This table shows the mean nearest-neighbour distance, estimated Vickers hardness and formation energy of 11 crystals of space group Cm. None of the values is measured: all were calculated in UPET with PET-OMAD-S.

```
crystal      mean nearest-neighbour distance (Å)  estimated Vickers hardness (GPa)  formation energy (eV/atom)
AlIn5As6                                  2.5605                               3.9                      -0.232
AlGa4As2P3                                2.3752                               6.3                      -0.392
AlGa4As3P2                                2.3866                               6.0                      -0.371
Al5BP6                                    2.2352                               7.0                      -0.425
Al6As5P                                   2.4211                               5.6                      -0.452
Al6AsP5                                   2.3737                               6.3                      -0.543
Al2GaIn2Sb5                               2.6881                               3.5                      -0.094
B6AsP5                                    1.9594                              19.3                      -0.364
Si2Sn                                     2.4280                               4.9                       0.117
Si9C                                      2.1744                               9.0                       0.092
Ga6AsP5                                   2.3592                               6.6                      -0.384
```

If we compare the mean nearest-neighbour distance with the estimated Vickers hardness, we see a general tendency for a larger mean nearest-neighbour distance to come with a lower estimated Vickers hardness. If we replace one element by the one below it in the periodic table, as in B6AsP5 19.3 GPa, Al6AsP5 6.3 GPa, Ga6AsP5 6.6 GPa, the estimated Vickers hardness does not change in one direction only. Whether all of these crystals can be made is a question that calculations of this kind leave open, and some of them exist only on paper.